### Calculated minimum direct gap and ionisation energy for films with (110) faces

The table lists the minimum direct gap and ionisation energy of 8 films with (110) faces, calculated with AM05 in SIESTA. Structural relaxation preceded the calculations and was done with PBE.

| crystal | crystal structure | film | minimum direct gap (eV) | ionisation energy (eV) |
|---|---|---|---|---|
| SiO2(110) | I-4 | 18.8 Å | 3.97 | 8.140 |
| MgO(110) | zinc blende | 4.9 Å | 2.89 | 4.876 |
| InCuSe2(110) | I-42d | 4.2 Å | 1.36 | 5.214 |
| GaAgSe2(110) | I-42d | 6.4 Å | 1.63 | 5.722 |
| GePb(110) | zinc blende | 4.6 Å | 0.95 | 4.225 |
| GeSn(110) | zinc blende | 11.0 Å, H-capped | 0.35 | 4.327 |
| ZnSe(110) | zinc blende | 6.1 Å | 2.20 | 5.783 |
| Ge(110) | diamond | 10.2 Å, H-capped | 0.88 | 4.261 |

The minimum direct gap ranges from 0.35 eV for GeSn(110) to 3.97 eV for SiO2(110). Crystals with a higher ionisation energy tend to have a larger minimum direct gap.

Compare GaAgSe2(110) (ionisation energy 5.722 eV, minimum direct gap 1.63 eV) with MgO(110) (ionisation energy 4.876 eV, minimum direct gap 2.89 eV). The ionisation energy is higher for GaAgSe2(110), but the minimum direct gap is smaller, contrary to the tendency. In the same way, the minimum direct gap of GeSn(110) (0.35 eV) is smaller than that of GePb(110) (0.95 eV), even though GeSn(110) has the higher ionisation energy of the two (4.327 eV and 4.225 eV respectively). The mean minimum direct gap is 0.73 eV for the 3 crystals that contain germanium and 2.41 eV for all others.